Worked example with crystals of space group Cmm2: minimum direct gaps

Below you will find 14 crystals of space group Cmm2. Their minimum direct gaps were calculated with r2SCAN, and VASP 6.6.1 was the program used. Before these calculations, the crystal structures had been relaxed with PBEsol. Unlike the other columns, the mean atomic mass comes from the formula alone, not from the calculations.

| crystal | mean atomic mass (u) | minimum direct gap (eV) |
|---|---|---|
| Si7Sn9 | 79.1 | 0.4 |
| Mg3CdI2N2 | 58.4 | 1.4 |
| ZrTi2GeO8 | 32.3 | 2.1 |
| SiGeSn2O8 | 38.8 | 2.1 |
| TiSiSn2O8 | 36.8 | 2.5 |
| ZrSiSn2O8 | 40.4 | 2.7 |
| HfSiSn2O8 | 47.7 | 2.7 |
| Ti2SnPb3O9 | 65.3 | 2.7 |
| ZrHfTi2O8 | 41.1 | 2.9 |
| Ba3HfTi2O9 | 55.3 | 2.9 |
| HfTi2Pb3O9 | 69.3 | 2.9 |
| ZrTi2Pb3O9 | 63.5 | 3.0 |
| Si2GeSnO8 | 31.3 | 3.2 |
| HfSi2GeO8 | 36.3 | 3.4 |

It is worth checking whether minimum direct gap and mean atomic mass are related. For these crystals, no clear link can be seen. A quick scan shows that the minimum direct gap ranges from 0.4 eV for Si7Sn9 up to 3.4 eV for HfSi2GeO8.

Keep in mind that these calculations say nothing about whether every crystal here can actually be made. Some are known only on paper.